**Calculated minimum direct gaps for crystals that contain silicon**

Below you will find 12 crystals that contain silicon. Their minimum direct gaps were calculated with HSE06+D3(BJ), and VASP 6.6.1 was the program used. For the geometry, the structures were taken as relaxed earlier with PBEsol. Keep in mind that the mean atomic mass needs no calculation of this kind, since the formula already fixes it.

```
crystal               mean atomic mass (u)  minimum direct gap (eV)
Si3N4 (P6_3/m)                          20                      6.0
Si3N4 (I-43d)                           20                      5.7
SiC (R3m)                               20                      4.3
Mg2SiO4 (spinel)                        20                      6.8
MgSiN2 (P3m1)                           20                      2.9
Mg2Si (antifluorite)                    26                      2.6
Si2GeSnO8 (Pmmm)                        31                      4.3
SrSiGePbO6 (Pmmm)                       49                      2.8
Si2Se3S (C2)                            54                      3.5
SiSn (zinc blende)                      73                      1.4
CaCu2SiTe4 (I-42m)                      88                      2.2
Cu2HgSiTe4 (I-42m)                     108                      0.8
```

The largest minimum direct gap belongs to Mg2SiO4, at 6.8 eV. At the other end sits Cu2HgSiTe4, whose minimum direct gap of 0.8 eV is the smallest in the table. As a general pattern, the minimum direct gap tends to be smaller where the mean atomic mass is higher. Some crystals may not follow it.

Not every pair follows it. Compare Si2Se3S and Mg2Si: the mean atomic mass of Si2Se3S is 54 u, that of Mg2Si is 26 u, but for the minimum direct gap we find 3.5 eV for Si2Se3S and 2.6 eV for Mg2Si, so the minimum direct gap of Si2Se3S is larger. On average, the minimum direct gap is 4.9 eV for the 3 crystals that contain nitrogen and 3.2 eV for the remaining ones.